## Worked example with crystals of three elements and their shear modulus, bulk modulus and minimum direct gap

In this example we computed the shear modulus, bulk modulus and minimum direct gap of 8 crystals of three elements. Every calculation used PBEsol and was run in VASP 6.6.1.

| crystal | shear modulus (GPa) | bulk modulus (GPa) | minimum direct gap (eV) |
|---|---|---|---|
| Li5BrCl4 (Immm) | 22.4 | 34 | 5.5 |
| Na3BrCl2 (P-6m2) | 11.1 | 24 | 3.8 |
| K4TiSe4 (P-43m) | 9.1 | 18 | 2.2 |
| LiAgH2 (Pmn2_1) | 22.6 | 50 | 1.8 |
| KHgS (C2/m) | 10.6 | 30 | 1.1 |
| Sr2PdO3 (Immm) | 62.8 | 110 | 0.5 |
| SnNF (half-Heusler) | 79.2 | 158 | 0.3 |
| Sc3AlN4 (Pm-3m) | 169.1 | 218 | 0.3 |

The minimum direct gap and the bulk modulus tended to move in opposite directions. Crystals whose minimum direct gap was larger mostly had a bulk modulus that was lower. The trend did not hold for every pair. Li5BrCl4 had the larger minimum direct gap (5.5 eV against 2.2 eV), yet its bulk modulus (34 GPa) was higher than that of K4TiSe4 (18 GPa).